Oxygen vacancies: defect formation energy, outward shift of the neighbours, maximum gap near the Fermi level and maximum shift of a host atom

Below are defect formation energy, outward shift of the neighbours, maximum gap near the Fermi level and maximum shift of a host atom of 11 oxygen vacancies. We calculated them with the unnamed plane-wave code at the r2SCAN level.

| crystal | crystal structure | defect | defect formation energy (eV) | mean outward shift of neighbours (Å) | max. gap near the Fermi level (eV) | max. shift of a host atom (Å) |
|---|---|---|---|---|---|---|
| Li2TaNbO6 | R3 | O vacancy (site 2 of 2), cell of 39 atoms | 6.612 | 0.05 | 3.26 | 0.1 |
| Lu3GaO6 | R-3 | O vacancy (site 1 of 2), cell of 39 atoms | 6.237 | −0.06 | 3.21 | 0.6 |
| LuScTa2O8 | C2 | O vacancy (site 2 of 4), cell of 23 atoms | 6.161 | −0.02 | 2.53 | 0.1 |
| Hf3Ti3N4O6 | Amm2 | O vacancy (next to 4 Ti), cell of 47 atoms | 5.335 | 0.08 | 1.52 | 0.1 |
| PbTiO3 | P2_1/m | O vacancy (1-fold site), cell of 29 atoms | 5.022 | 0.04 | 1.88 | 0.3 |
| ScInO3 | R3c | O vacancy, cell of 39 atoms | 4.969 | −0.05 | 2.37 | 0.5 |
| Mg5Cd2O7 | C2/m | O vacancy (site 4 of 4), cell of 41 atoms | 4.654 | −0.08 | 2.53 | 0.7 |
| ScZn3GaO6 | R3m | O vacancy (site 3 of 6), cell of 32 atoms | 4.603 | −0.13 | 1.21 | 0.3 |
| Li2NiO2 | Immm | O vacancy, cell of 44 atoms | 4.461 | 0.04 | 1.07 | 0.2 |
| Zn3CdO4 | P3m1 | O vacancy (site 2 of 4), cell of 31 atoms | 4.293 | −0.14 | 0.46 | 0.3 |
| ZnCdSn2O6 | R3 | O vacancy (4-fold site), cell of 39 atoms | 3.857 | −0.06 | 1.61 | 0.3 |

In this table, defect formation energy and maximum gap near the Fermi level tend to rise together. An example against the trend: the O vacancy in Hf3Ti3N4O6 has a defect formation energy of 5.335 eV, the O vacancy in Mg5Cd2O7 one of 4.654 eV. The maximum gap near the Fermi level of the O vacancy in Hf3Ti3N4O6 is 1.52 eV, which is smaller than 2.53 eV for the O vacancy in Mg5Cd2O7. Likewise, the O vacancy in ScZn3GaO6 and the O vacancy in ZnCdSn2O6 do not follow the tendency. The defect formation energy is higher for the O vacancy in ScZn3GaO6 (4.603 eV) than for the O vacancy in ZnCdSn2O6 (3.857 eV). The maximum gap near the Fermi level of the O vacancy in ScZn3GaO6 is nonetheless smaller (1.21 eV vs. 1.61 eV). The O vacancy in Li2TaNbO6 has the largest maximum gap near the Fermi level here (3.26 eV). The O vacancy in Zn3CdO4 has the smallest (0.46 eV). The mean maximum gap near the Fermi level is 1.09 eV for the 3 crystals that contain zinc. It is 2.30 eV for all other entries. The O vacancy in Mg5Cd2O7 has a defect formation energy of 4.654 eV and the O vacancy in ScZn3GaO6 one of 4.603 eV. Their maximum gap near the Fermi level values, 2.53 eV and 1.21 eV, lie well apart. We treat the defects as neutral. Defect energies refer to exchange of atoms with the pure elements.